### The maximum shift of a host atom, outward shift of the neighbours, defect formation energy and density of states near the Fermi level of point defects in crystals that contain hafnium compared

Here we look at 11 point defects in crystals that contain hafnium. Their maximum shift of a host atom, outward shift of the neighbours, defect formation energy and density of states near the Fermi level, given in the table, come from calculations with PBE carried out in VASP 6.6.1.

<table>
<tr><th>crystal</th><th>crystal structure</th><th>defect</th><th>max. shift of a host atom (Å)</th><th>mean outward shift of neighbours (Å)</th><th>defect formation energy (eV)</th><th>DOS within 0.4 eV of the Fermi level (states/eV per atom)</th></tr>
<tr><td>Hf2CN</td><td>R-3m</td><td>N-on-C antisite, cell of 28 atoms</td><td>0.0</td><td>0.0</td><td>-1.377</td><td>0.24</td></tr>
<tr><td>Hf3TaSi8</td><td>C222</td><td>Ta-on-Hf antisite (next to 4 Hf and 10 Si), cell of 24 atoms</td><td>0.0</td><td>0.0</td><td>0.263</td><td>0.26</td></tr>
<tr><td>ZrHf3N4</td><td>P4/mmm</td><td>Zr vacancy, cell of 31 atoms</td><td>0.1</td><td>0.0</td><td>2.231</td><td>0.26</td></tr>
<tr><td>Hf3CN2</td><td>P-3m1</td><td>C vacancy, cell of 23 atoms</td><td>0.1</td><td>0.1</td><td>2.020</td><td>0.28</td></tr>
<tr><td>HfTiSi4</td><td>Amm2</td><td>Hf-on-Ti antisite, cell of 30 atoms</td><td>0.1</td><td>0.0</td><td>0.117</td><td>0.28</td></tr>
<tr><td>Hf3TiN4</td><td>I4/mmm</td><td>Hf vacancy (site 1 of 2), cell of 31 atoms</td><td>0.1</td><td>0.1</td><td>2.372</td><td>0.32</td></tr>
<tr><td>Zr4HfN5</td><td>R-3m</td><td>Hf-on-Zr antisite (site 1 of 2), cell of 30 atoms</td><td>0.0</td><td>0.0</td><td>-0.026</td><td>0.33</td></tr>
<tr><td>Zr3HfN4</td><td>I4/mmm</td><td>Zr-on-Hf antisite, cell of 32 atoms</td><td>0.0</td><td>0.0</td><td>-0.040</td><td>0.33</td></tr>
<tr><td>Zr2HfTiN4</td><td>P4/mmm</td><td>Hf-on-Ti antisite, cell of 32 atoms</td><td>0.0</td><td>0.0</td><td>-0.330</td><td>0.35</td></tr>
<tr><td>HfTi2N3</td><td>I4/mmm</td><td>Hf-on-Ti antisite, cell of 30 atoms</td><td>0.0</td><td>0.0</td><td>0.010</td><td>0.39</td></tr>
<tr><td>Hf2CS</td><td>R-3m</td><td>Hf-on-S antisite, cell of 28 atoms</td><td>0.3</td><td>0.0</td><td>7.989</td><td>0.39</td></tr>
</table>

In this set of crystals, knowing the outward shift of the neighbours tells us little about the density of states near the Fermi level. We treat the defects as neutral and take their energies for atoms exchanged with the pure elements.